## Computed minimum direct gap, mean nearest-neighbour distance, formation energy and density across crystals that contain indium

Here are 10 crystals that contain indium, with their minimum direct gap, mean nearest-neighbour distance, formation energy and density as calculated with PBEsol+D3 using GPAW.

| crystal | structure | minimum direct gap (eV) | mean nearest-neighbour distance (Å) | formation energy (eV/atom) | density (g/cm³) |
|---|---|---|---|---|---|
| AlGaInN3 | P3m1 | 0.7 | 1.95 | −0.6391 | 5.67 |
| GaInSe2 | R3m | 0.3 | 2.54 | −0.5131 | 5.56 |
| AlIn2AsP2 | Imm2 | 1.1 | 2.43 | −0.3154 | 4.54 |
| InO | I4/mmm | 0.7 | 2.18 | −1.3999 | 6.09 |
| In2BAsP2 | Imm2 | 0.7 | 2.18 | −0.0952 | 5.14 |
| GaInS2 | P-3m1 | 1.0 | 2.42 | −0.6504 | 4.49 |
| GaIn3H12 | R-3m | 1.8 | 1.84 | 0.2738 | 2.89 |
| GaInSe2 | P-3m1 | 0.4 | 2.54 | −0.5116 | 5.50 |
| AlGaInP3 | P3m1 | 0.9 | 2.39 | −0.3649 | 3.87 |
| GaIn2AsP2 | Imm2 | 0.6 | 2.43 | −0.2592 | 5.02 |

As a rule, the density falls as the minimum direct gap rises in this table. Not every pair fits. With a minimum direct gap of 0.7 eV, InO is ahead of GaInSe2 (P-3m1) at 0.4 eV, but its density of 6.09 g/cm³ is higher than the 5.50 g/cm³ of GaInSe2 (P-3m1). Looking at minimum direct gap alone, GaIn3H12 leads with 1.8 eV, and GaInSe2 (R3m) trails with 0.3 eV.